rVV10 calculations in the unnamed plane-wave code supply the volume per atom, lattice parameter b and density of states near the Fermi level for the 9 crystals of space group P2/m that contain sulfur of this table.

```
crystal   volume per atom (Å³)  b (Å)  DOS within 0.2 eV of the Fermi level (states/eV per atom)
GeSeS                    22.12  3.588                                                       0.21
TiSnS4                   21.75  3.592                                                       0.19
MoSnS4                   21.53  3.518                                                       0.38
PtWSe2S2                 21.33  3.499                                                       0.56
ZrMoS4                   20.42  3.475                                                       0.59
ZrWS4                    20.38  3.459                                                       0.59
PtWS4                    19.71  3.470                                                       0.49
CrPtS4                   18.37  3.549                                                       0.46
IrOsS4                   18.33  3.531                                                       0.90
```

Where the lattice parameter b is larger, the density of states near the Fermi level is usually lower. IrOsS4 runs against this: its lattice parameter b is larger than that of PtWS4 (3.531 Å against 3.470 Å), yet its density of states near the Fermi level is higher (0.90 states/eV per atom against 0.49 states/eV per atom). At 3.592 Å, the lattice parameter b of TiSnS4 is the largest in the table. That of ZrWS4, at 3.459 Å, is the smallest. A mean lattice parameter b of 3.476 Å holds for the 3 crystals that contain tungsten, and one of 3.542 Å for the others.